The density and volume per atom given here for 11 crystals of space group P-3m1 were calculated, with PBE as the method and VASP 6.6.1 as the code. Unlike the other columns, the mean atomic mass is simply worked out from the formula.

| crystal | density (g/cm³) | mean atomic mass (u) | volume per atom (Å³) |
|---|---|---|---|
| Cs3TlN2 | 3.77 | 105 | 46.27 |
| GeSb4Te4 | 6.22 | 119 | 31.76 |
| Hf3SnS8 | 4.92 | 76 | 25.62 |
| Sr2AlO | 3.67 | 55 | 24.68 |
| Mg5Se | 2.27 | 33 | 24.39 |
| Ta2Bi2O | 11.84 | 159 | 22.32 |
| Pb3O2 | 10.52 | 131 | 20.64 |
| ZnAg2S2 | 6.18 | 69 | 18.56 |
| Sr2ZrO3 | 5.91 | 52 | 14.72 |
| Al2N | 2.76 | 23 | 13.65 |
| MgH2O2 | 2.32 | 12 | 8.35 |

In most cases, the crystal with the higher density also has the higher mean atomic mass. Compare ZnAg2S2 and Cs3TlN2: ZnAg2S2 has a higher density, 6.18 g/cm³ against 3.77 g/cm³, and still its mean atomic mass of 69 u is lower than the 105 u of Cs3TlN2. The lower density of Cs3TlN2 comes from the room its atoms take up. The volume per atom is 46.27 Å³ for Cs3TlN2 and 18.56 Å³ for ZnAg2S2, and this outweighs the heavier atoms of Cs3TlN2, because density is mean atomic mass divided by volume per atom. Ta2Bi2O has the highest density in the table, 11.84 g/cm³, and Mg5Se the lowest, 2.27 g/cm³.